Computed band gap and formation energy for crystals of space group P4/mmm that contain oxygen

We calculated the band gap and formation energy of 15 crystals of space group P4/mmm that contain oxygen with LDA, using the unnamed code, and the results are given below. The mean atomic mass needed no calculation beyond the formula.

<table>
<tr><th>crystal</th><th>mean atomic mass (u)</th><th>band gap (eV)</th><th>formation energy (eV/atom)</th></tr>
<tr><td>InAuO2</td><td>85.9</td><td>0.000</td><td>-0.37</td></tr>
<tr><td>CaHf2PbO6</td><td>70.0</td><td>3.027</td><td>-3.15</td></tr>
<tr><td>AlAuO2</td><td>64.0</td><td>0.000</td><td>-1.29</td></tr>
<tr><td>LuTi2BiO6</td><td>57.6</td><td>0.000</td><td>-2.80</td></tr>
<tr><td>Sr2ZrHfO6</td><td>54.1</td><td>3.449</td><td>-3.63</td></tr>
<tr><td>LuAl2BiO6</td><td>53.4</td><td>2.466</td><td>-2.93</td></tr>
<tr><td>CaZr2PbO6</td><td>52.6</td><td>2.890</td><td>-3.08</td></tr>
<tr><td>BaCaZr2O6</td><td>45.6</td><td>3.239</td><td>-3.55</td></tr>
<tr><td>K2TaNbO6</td><td>44.8</td><td>1.613</td><td>-2.95</td></tr>
<tr><td>Sr3ZnFe2O6</td><td>44.7</td><td>0.000</td><td>-2.24</td></tr>
<tr><td>Sr3Fe2CoO6</td><td>44.1</td><td>0.000</td><td>-2.22</td></tr>
<tr><td>CaTi2PbO6</td><td>43.9</td><td>1.925</td><td>-3.04</td></tr>
<tr><td>Sr3MgFe2O6</td><td>41.2</td><td>0.000</td><td>-2.42</td></tr>
<tr><td>Zr3TiO8</td><td>37.5</td><td>1.454</td><td>-3.61</td></tr>
<tr><td>Ca2TiRuO6</td><td>32.5</td><td>0.000</td><td>-2.79</td></tr>
</table>

The lowest formation energy in the table belonged to Sr2ZrHfO6 (-3.63 eV/atom), the highest to InAuO2 (-0.37 eV/atom). On the whole, the band gap fell as the formation energy rose, though not in every case. One exception was LuAl2BiO6: its formation energy was higher than that of Zr3TiO8 (-2.93 eV/atom against -3.61 eV/atom), yet its band gap was larger (2.466 eV against 1.454 eV). For CaTi2PbO6 -3.04 eV/atom, CaZr2PbO6 -3.08 eV/atom, CaHf2PbO6 -3.15 eV/atom, the formation energy went down with each step down the group. Sr2ZrHfO6 and Zr3TiO8 had nearly the same formation energy, -3.63 eV/atom and -3.61 eV/atom, but clearly different band gap: 3.449 eV against 1.454 eV. Calculated with LDA, band gaps are usually somewhat smaller than in measurements.